Mean nearest-neighbour distance, Fermi velocity and density of states near the Fermi level computed for a set of crystals that contain oxygen

Below are the calculated mean nearest-neighbour distance, Fermi velocity and density of states near the Fermi level of 8 crystals that contain oxygen. The calculations used PBEsol as implemented in the unnamed plane-wave code. The mean atomic mass depends only on the formula of a crystal and is therefore not part of the calculated results.

| crystal | structure | mean nearest-neighbour distance (Å) | mean Fermi velocity (×10⁵ m/s) | mean atomic mass (u) | DOS within 0.2 eV of the Fermi level (states/eV per atom) |
|---|---|---|---|---|---|
| VSnO2 | R-3m | 2.098 | 2.064 | 50.4 | 1.0 |
| LiTiO2 | R3m | 2.047 | 4.087 | 21.7 | 0.4 |
| InAgTeO | P3m1 | 2.355 | 4.499 | 91.6 | 0.5 |
| VPbO2 | R-3m | 2.139 | 2.117 | 72.5 | 1.0 |
| TiWCO | R3m | 2.082 | 6.153 | 64.9 | 0.2 |
| CuAuO2 | R-3m | 1.886 | 3.423 | 73.1 | 0.5 |
| IrO2 | fluorite | 2.120 | 4.627 | 74.7 | 0.5 |
| ZnCuO2 | P-4m2 | 1.953 | 1.936 | 40.2 | 0.6 |

In most pairs of crystals, the one with the higher Fermi velocity has the lower density of states near the Fermi level. A departure from this pattern is seen for IrO2 and LiTiO2. Their Fermi velocities are 4.627 ×10⁵ m/s and 4.087 ×10⁵ m/s, so IrO2 has the higher Fermi velocity, but the densities of states near the Fermi level are 0.5 states/eV per atom and 0.4 states/eV per atom, so the density of states near the Fermi level of IrO2 is higher.